**Crystals of space group Amm2 that contain carbon: formation energy and Debye temperature**

Below are the formation energy and Debye temperature of 9 crystals of space group Amm2 that contain carbon. All values were calculated with PET-OMat-S using UPET.

```
crystal	formation energy (eV/atom)	elastic Debye temperature (K)
LaYRe4Si2C2	-0.46	332.5
Si5GeSnC	0.40	343.4
YIrC2	-0.35	393.9
TaNb5C6	-0.15	467.5
TiW2CN2	-0.52	602.6
TaW2MoC4	-0.23	613.6
Ta2Cr3CN4	-0.62	682.3
Al8SiCS2N4	-0.72	683.6
Ta2V3CN4	-0.98	733.5
```

Si5GeSnC comes out on top for formation energy with 0.40 eV/atom, while Ta2V3CN4 sits at the bottom with -0.98 eV/atom. Where the formation energy is higher, the Debye temperature is usually lower. Compare TaNb5C6 with LaYRe4Si2C2. The formation energy is higher for TaNb5C6 (-0.15 eV/atom against -0.46 eV/atom), but the Debye temperature of TaNb5C6 is higher (467.5 K against 332.5 K).